Crystals of three elements and their minimum optical phonon frequency, maximum zone-centre phonon frequency without LO shift and density

So far, 9 crystals of three elements have been calculated with MACE-MPA-0+D3(BJ) in MACE 0.3.16, and their minimum optical phonon frequency, maximum zone-centre phonon frequency without LO shift and density are listed in the table. As for the mean atomic mass, it is given by the formula rather than computed.

| crystal | min. optical phonon at Γ (cm⁻¹) | max. phonon at Γ, no LO shift (cm⁻¹) | mean atomic mass (u) | density (g/cm³) |
|---|---|---|---|---|
| Si2CO6 (C222) | -168.39 | 1221 | 18 | 2.6 |
| SnSiO4 (P6_3mc) | -140.83 | 1097 | 35 | 2.6 |
| VAlO4 (Cmmm) | -218.12 | 768 | 24 | 4.1 |
| LiAgO (I4/mmm) | 71.06 | 688 | 44 | 5.5 |
| LuGaO3 (P6_3/mmc) | 74.62 | 684 | 59 | 8.2 |
| YAlO3 (R-3) | 171.25 | 676 | 33 | 4.8 |
| Ti3AlN (Pm-3m) | 208.32 | 531 | 37 | 4.5 |
| KMgF3 (cubic perovskite) | 160.05 | 464 | 24 | 3.1 |
| MgCdCl4 (P2/c) | 41.74 | 297 | 46 | 3.3 |

Among these crystals, Si2CO6 has the highest maximum zone-centre phonon frequency without LO shift (1221 cm⁻¹) and MgCdCl4 the lowest (297 cm⁻¹). With some exceptions, the crystals whose maximum zone-centre phonon frequency without LO shift is higher show a lower minimum optical phonon frequency. The trend does not hold for YAlO3 and MgCdCl4. Although YAlO3 has the higher maximum zone-centre phonon frequency without LO shift (676 cm⁻¹ against 297 cm⁻¹), its minimum optical phonon frequency is higher: 171.25 cm⁻¹ against 41.74 cm⁻¹. Negative values in the phonon frequency table are imaginary frequencies written with a minus sign. A structure with such a frequency is not stable in this form.